For 9 crystals of space group Imm2 we collect here the Fermi velocity and mean nearest-neighbour distance, obtained from calculations with PBE in SIESTA 5.4.2.

```
crystal,mean Fermi velocity (×10⁵ m/s),mean nearest-neighbour distance (Å)
VWN2,3.895,2.129
WMoN2,5.807,2.175
NbMoN2,4.753,2.208
CrCoCu,2.393,2.469
VNiPt,3.490,2.602
TiNiPt,3.056,2.635
NiPtMo,4.072,2.654
IrRu3,5.775,2.671
PtRu3,3.724,2.674
```

In this set, no crystal exceeds PtRu3 in mean nearest-neighbour distance (2.674 Å), and none falls below VWN2 (2.129 Å). In this table, the Fermi velocity and the mean nearest-neighbour distance show no clear relation to each other.